This table contains 17 crystals that contain selenium together with their band gap and formation energy. None of the values were taken from elsewhere, since I calculated all of them with WC in GPAW.

```
crystal      structure  band gap (eV)  formation energy (eV/atom)
LiInSe          P4/mmm           0.00                       -0.49
Cd2Hg2SeS3        P3m1           0.00                       -0.41
Cd3Te2Se        I4/mmm           0.00                       -0.31
GeSe         CsCl type           0.00                        0.07
RuTeSe          Pmn2_1           0.47                       -0.40
CdPbSe2         Pmn2_1           0.56                       -0.46
Cd6SeS5           P3m1           0.65                       -0.62
Zn3CdSe3S          R3m           1.07                       -0.66
ZnCdSeS           P3m1           1.09                       -0.66
Be3HgSe2S2        P3m1           1.34                       -0.68
AlPSe2S2            C2           1.42                       -0.46
Mg2ZnCdSeS3       Amm2           1.49                       -1.01
Sr3SeO2          P-3m1           1.54                       -2.43
Zn6SeS5           P3m1           1.55                       -0.80
Mg2Cd2SeS3        Amm2           1.58                       -1.00
Zn2SeS          Pmc2_1           1.61                       -0.74
Li2Ga2Se3S          C2           2.22                       -0.92
```

Of all the crystals in the table, GeSe has the highest formation energy (0.07 eV/atom) and Sr3SeO2 the lowest (-2.43 eV/atom). There is a rough trend in the table. The crystals with a higher formation energy usually have a smaller band gap. An example that breaks the pattern is Zn2SeS compared with Mg2ZnCdSeS3. Its formation energy (-0.74 eV/atom) is higher than that of Mg2ZnCdSeS3 (-1.01 eV/atom), and still its band gap (1.61 eV) is larger than the 1.49 eV of Mg2ZnCdSeS3. AlPSe2S2 and Zn3CdSe3S also do not follow the pattern. With -0.46 eV/atom, AlPSe2S2 has the higher formation energy of the two (Zn3CdSe3S has -0.66 eV/atom), but its band gap is larger: 1.42 eV for AlPSe2S2 and 1.07 eV for Zn3CdSe3S.